We use SIESTA to calculate, with AM05, the volume per atom, lattice parameter c and band gap of 9 crystals of space group P2/c. The table collects the results.

```
crystal	volume per atom (Å³)	c (Å)	band gap (eV)
MgWO4	11.142	4.95	3.209
LuNbO4	11.715	5.24	3.226
YNbO4	12.122	5.30	3.269
YTaO4	12.151	5.29	3.980
TaInO4	12.224	5.17	3.448
HfTiO4	12.640	5.75	2.823
ZrTiO4	12.842	5.78	2.741
LaNbO4	13.647	5.47	3.263
BiSb	33.467	7.74	0.000
```

We find the largest volume per atom for BiSb, at 33.467 Å³, and the smallest volume per atom for MgWO4, at 11.142 Å³. On the whole, the crystals with the larger volume per atom also have the larger lattice parameter c. The tendency fails for TaInO4 against YNbO4: the volume per atom of TaInO4 is larger (12.224 Å³ versus 12.122 Å³), and still its lattice parameter c is smaller (5.17 Å versus 5.30 Å).

Band gaps calculated with AM05 are usually smaller than measured ones.